### Formation energy, maximum atomic spin moment, mean nearest-neighbour distance and density for crystals that contain zirconium

The formation energy, maximum atomic spin moment, mean nearest-neighbour distance and density below were calculated for 13 crystals that contain zirconium with PBE, using Quantum ESPRESSO 7.5.

```
crystal     structure  formation energy (eV/atom)  max. spin moment of an atom (μB)  mean nearest-neighbour distance (Å)  density (g/cm³)
Zr4Fe3Mo5        C2/m                       -0.13                              1.73                               2.7303              8.3
BaZrNi10       P6/mmm                       -0.05                              0.41                               2.4900              8.1
ZrHf2VO8         Pmm2                       -3.04                              0.90                               2.0267              7.9
CaZrCo10       P6/mmm                        0.00                              1.73                               2.4800              7.4
ZrCu        CsCl type                       -0.12                              0.00                               2.8308              7.4
ZrHf2MoO8          P2                       -2.99                              1.08                               2.0524              6.6
Zr3VN            Cmcm                       -0.64                              1.74                               2.3952              6.5
Zr2MnAl       Heusler                       -0.19                              0.22                               2.8511              6.2
Sr2ZrRuO6        I4/m                       -2.55                              1.09                               2.1366              5.8
Sr2ZrRuO6        C2/m                       -2.55                              1.09                               2.1227              5.8
Sr2ZrFeO6       Fm-3m                       -2.61                              1.61                               2.0928              5.6
Zr2TiAl       Heusler                       -0.16                              1.24                               2.9604              5.3
SrCaZrFeO6      F-43m                       -2.58                              1.60                               2.0770              5.0
```

Maximum atomic spin moment ranges from 0.00 μB for ZrCu to 1.74 μB for Zr3VN. The density does not follow the maximum atomic spin moment in any clear way. Mean maximum atomic spin moment: 1.65 μB for the 3 crystals that contain iron, 0.95 μB for the rest. PBE usually gives volumes slightly larger than measured, and so densities slightly too low.